The table lists the band gap, mean nearest-neighbour distance and formation energy of 9 crystals of 5 elements. All values were calculated with r2SCAN in the unnamed code.

```
crystal                 band gap (eV)  mean nearest-neighbour distance (Å)  formation energy (eV/atom)
NaSc2AgTe2Se2 (P4/mmm)          0.000                                2.856                     -1.1676
AlGa2Cd3Bi3Te3 (Cc)             0.000                                2.739                     -0.2702
Mg2Cd2HgTe2Se3 (P1)             1.376                                2.647                     -0.8167
Ga4In8Sb10PN (P3m1)             0.000                                2.626                     -0.1243
Ga2SnPbAs2P2 (Cm)               0.000                                2.550                     -0.0535
Al3In3Sb2AsP3 (P31m)            0.443                                2.533                     -0.3359
Cu2HgSiSe3S (Cm)                0.366                                2.301                     -0.3915
HfSi3Ge2Sn2O16 (Pmm2)           2.969                                1.835                     -2.3305
Cs2AsPH4O8 (Pm)                 5.112                                1.476                     -1.7080
```

The mean nearest-neighbour distance ranges from 1.476 Å for Cs2AsPH4O8 to 2.856 Å for NaSc2AgTe2Se2. There is an inverse trend between the mean nearest-neighbour distance and the band gap. Crystals with a larger mean nearest-neighbour distance mostly show a smaller band gap. Mg2Cd2HgTe2Se3 and Ga2SnPbAs2P2 break the pattern. The mean nearest-neighbour distance is 2.647 Å for Mg2Cd2HgTe2Se3 and 2.550 Å for Ga2SnPbAs2P2. The band gap is 1.376 eV for Mg2Cd2HgTe2Se3 and 0.000 eV for Ga2SnPbAs2P2, so that of Mg2Cd2HgTe2Se3 is larger.